**Results for crystals that contain potassium: volume per atom and formation energy**

Using UPET at the PET-OMat-S level, we obtain the volume per atom and formation energy of 6 crystals that contain potassium, listed in the table.

| crystal | structure | volume per atom (Å³) | formation energy (eV/atom) |
|---|---|---|---|
| KMnS2 | C2/c | 24.6 | -0.916 |
| K2YAuCl6 | Fm-3m | 30.8 | -1.812 |
| KEuZn5Pd5 | Cmm2 | 18.8 | -0.474 |
| KGaBr3 | R3c | 31.7 | -1.222 |
| KLaTi2Se6 | P4/mmm | 25.5 | -1.214 |
| KCl | CsCl type | 28.3 | -2.026 |

Sorting by formation energy, we find that the volume per atom mostly falls as the formation energy rises. A comparison of KGaBr3 and KCl runs against this tendency. KGaBr3 has the higher formation energy of the two (-1.222 eV/atom against -2.026 eV/atom), while its volume per atom (31.7 Å³) is larger than that of KCl (28.3 Å³). The volume per atom is largest for KGaBr3, at 31.7 Å³, and smallest for KEuZn5Pd5, at 18.8 Å³.